For 8 crystals of space group R3m that contain oxygen, the density and band gap were calculated with PBEsol using VASP. The results are given in the table.

| crystal | density (g/cm³) | band gap (eV) |
|---|---|---|
| Ca2Zn3O5 | 4.26 | 1.247 |
| AlInCu3O6 | 5.77 | 0.000 |
| HfNbPb2O6 | 9.55 | 0.000 |
| InNO3 | 3.63 | 2.153 |
| InCuO2 | 6.47 | 0.000 |
| Ga2Cd3O6 | 6.53 | 0.000 |
| YZnFeO4 | 5.34 | 0.000 |
| LiCNO | 1.90 | 4.653 |

Among the listed crystals, the density is highest for HfNbPb2O6 (9.55 g/cm³) and lowest for LiCNO (1.90 g/cm³). For most pairs of crystals in the table, the one with the larger band gap has the lower density.